The table below lists the outward shift of the neighbours and density of states near the Fermi level of 16 point defects in crystals that contain silicon, all of which were calculated with PBE in the unnamed code.

| crystal | crystal structure | defect | mean outward shift of neighbours (Å) | DOS within 0.4 eV of the Fermi level (states/eV per atom) |
|---|---|---|---|---|
| Ni3Pd2Pt3Si4 | Pm | Pd vacancy (12-fold site), cell of 23 atoms | -0.11 | 0.24 |
| La2FeCoSi2 | P-4m2 | Fe-on-Si antisite, cell of 24 atoms | -0.02 | 0.78 |
| CoSi2 | fluorite | Co vacancy, cell of 23 atoms | -0.02 | 0.36 |
| Si3Ge3Sn2 | Pm | Sn-on-Si antisite (next to 1 Ge and 3 Sn), cell of 32 atoms | 0.18 | 0.12 |
| Co2Ni3Si10 | R-3m | Co vacancy, cell of 44 atoms | -0.10 | 0.24 |
| SiGe5Sn6 | Cm | Ge vacancy (site 4 of 5), cell of 23 atoms | -0.15 | 0.25 |
| BaSi2 | CdI2 type | Si vacancy, cell of 53 atoms | -0.21 | 0.37 |
| NiPtSi2 | Pmn2_1 | Si-on-Pt antisite, cell of 32 atoms | -0.01 | 0.35 |
| W3MoSi8 | Cmmm | W vacancy (site 2 of 2), cell of 35 atoms | -0.04 | 0.13 |
| TaSiAs | P4/nmm | Ta-on-As antisite, cell of 24 atoms | 0.00 | 0.32 |
| PtSi | Pnma | Si-on-Pt antisite, cell of 32 atoms | 0.02 | 0.30 |
| TiSi | Cmmm | Si-on-Ti antisite, cell of 32 atoms | -0.01 | 0.62 |
| CoNiSi4 | Imma | Co-on-Ni antisite (site 1 of 2), cell of 24 atoms | -0.03 | 0.24 |
| TaSi4C5 | P3m1 | C vacancy (site 1 of 5), cell of 39 atoms | -0.17 | 0.18 |
| Co3PtSi3Ge | R3 | Co-on-Pt antisite, cell of 32 atoms | -0.07 | 0.39 |
| Ti2SiGe | P2/m | Ge vacancy, cell of 23 atoms | -0.04 | 0.75 |

Comparing the outward shift of the neighbours with the density of states near the Fermi level, no clear relation between the two can be seen for these crystals. The two ends of the range of density of states near the Fermi level are the Fe-on-Si antisite in La2FeCoSi2, with the highest density of states near the Fermi level of 0.78 states/eV per atom, and the Sn-on-Si antisite in Si3Ge3Sn2, with the lowest density of states near the Fermi level of 0.12 states/eV per atom.